## Calculated band gaps across crystals of space group R-3

The values of band gaps in the table come from revPBE calculations in FLEUR on 9 crystals of space group R-3. We take the crystal structures as relaxed with PBEsol and do not relax them again. The mean atomic mass does not come from the calculations but follows from the formula. revPBE usually gives band gaps smaller than those found in measurements.

| crystal | band gap (eV) | mean atomic mass (u) |
|---|---|---|
| Al6Ag | 0.000 | 38.54 |
| Si | 0.000 | 28.09 |
| Ga2O3 | 2.860 | 37.49 |
| MgSnO3 | 2.891 | 38.20 |
| Li2TaNbO6 | 2.932 | 38.37 |
| Si3GeO8 | 2.950 | 23.74 |
| Li2TaSbO6 | 3.195 | 41.26 |
| Sc2O3 | 4.234 | 27.58 |
| ScGaO3 | 4.240 | 32.54 |

Across the table, the mean atomic mass gives no clear guide to the band gap. Despite a similar mean atomic mass, 38.54 u for Al6Ag and 38.20 u for MgSnO3, the two differ clearly in the band gap: 0.000 eV against 2.891 eV.